Calculated longitudinal speed of sound, formation energy and elastic constant C13 of crystals that contain nitrogen

Listed below are the longitudinal speed of sound, formation energy and elastic constant C13 of 9 crystals that contain nitrogen. All values were calculated with MACE-MPA-0 in MACE 0.3.16.

```
crystal           longitudinal speed of sound (km/s)  formation energy (eV/atom)  C13 (GPa)
ZrTiCN (P4/mmm)                                8.850                     -1.3069      108.3
Zr2V3N5 (R-3m)                                 7.609                     -1.2640      190.2
TiTaNbN3 (I4mm)                                6.583                     -1.2389      183.3
Hf2MoN3 (I4/mmm)                               6.141                     -1.3172      192.5
Sc4InN5 (I4/m)                                 8.448                     -1.5146      101.3
Sc3AlN4 (R-3m)                                 9.888                     -1.7418       87.3
CaNbNO2 (P4mm)                                 6.160                     -2.2622       83.4
YSc2GaN4 (R-3m)                                7.609                     -1.3623       91.7
HfTi2CN2 (P3m1)                                7.846                     -1.5079      165.9
```

The formation energy ranges from -2.2622 eV/atom for CaNbNO2 to -1.2389 eV/atom for TiTaNbN3. A higher elastic constant C13 mostly goes with a higher formation energy. One exception is Hf2MoN3, whose elastic constant C13 (192.5 GPa) is higher than that of TiTaNbN3 (183.3 GPa) while its formation energy (-1.3172 eV/atom) is lower than that of TiTaNbN3 (-1.2389 eV/atom).